Crystals of space group F-43m that contain silicon compared by band gaps

This section collects band gaps for 6 crystals of space group F-43m that contain silicon. The values are results of PBEsol calculations carried out with VASP. The mean atomic mass listed in the table is not a calculated result. It follows directly from the chemical formula.

| crystal | mean atomic mass (u) | band gap (eV) |
|---|---|---|
| Mg4SiGeO8 | 23.28 | 3.885 |
| Mg4SiSnO8 | 26.57 | 3.112 |
| Mg4SiPbO8 | 32.89 | 1.719 |
| NbFeCoSi | 58.94 | 0.000 |
| CrCoRuSi | 60.02 | 0.000 |
| ZnCoRuSi | 63.37 | 0.000 |

There is a general tendency for the mean atomic mass to be lower in crystals whose band gap is larger. The series Mg4SiGeO8 3.885 eV, Mg4SiSnO8 3.112 eV, Mg4SiPbO8 1.719 eV replaces one element by the next one down the same group, and the band gap decreases with every step.

The band gaps from PBEsol are generally somewhat smaller than measured band gaps. These calculations say nothing about whether all of the crystals can be made, and some of them have so far been described only on paper.